# Calculated formation energy and mean nearest-neighbour distance for crystals of three elements

Here are the formation energy and mean nearest-neighbour distance for 10 crystals of three elements. All values were calculated with LDA, using SIESTA 5.4.2.

| crystal | structure | formation energy (eV/atom) | mean nearest-neighbour distance (Å) |
|---|---|---|---|
| ZnCuO2 | P3m1 | -1.2375 | 1.919 |
| TaNbO4 | Pmmm | -3.1068 | 1.995 |
| TaNbO3 | Cm | -2.8225 | 2.057 |
| ZnSnO2 | P4/nmm | -1.3875 | 2.114 |
| CuRh2S4 | spinel | -0.6600 | 2.272 |
| MgZn2S3 | R3m | -1.0380 | 2.333 |
| SrPbO2 | Pmc2_1 | -2.3064 | 2.418 |
| Si4Ge5Pb | R3m | 0.1311 | 2.431 |
| ZnIn2Se4 | I-4 | -0.5567 | 2.490 |
| In2SnTe4 | R-3m | -0.2756 | 2.962 |

The smallest mean nearest-neighbour distance belongs to ZnCuO2, at 1.919 Å. The largest belongs to In2SnTe4, at 2.962 Å. On the whole, the mean nearest-neighbour distance tends to be larger where the formation energy is higher. This does not hold for ZnCuO2 and TaNbO3. Although ZnCuO2 has a higher formation energy, -1.2375 eV/atom against -2.8225 eV/atom, its mean nearest-neighbour distance of 1.919 Å is smaller than the 2.057 Å of TaNbO3. A further case is CuRh2S4 compared with SrPbO2. Their formation energy values are -0.6600 eV/atom and -2.3064 eV/atom, so the higher formation energy belongs to CuRh2S4, while their mean nearest-neighbour distance values are 2.272 Å and 2.418 Å, which means the mean nearest-neighbour distance of CuRh2S4 is smaller.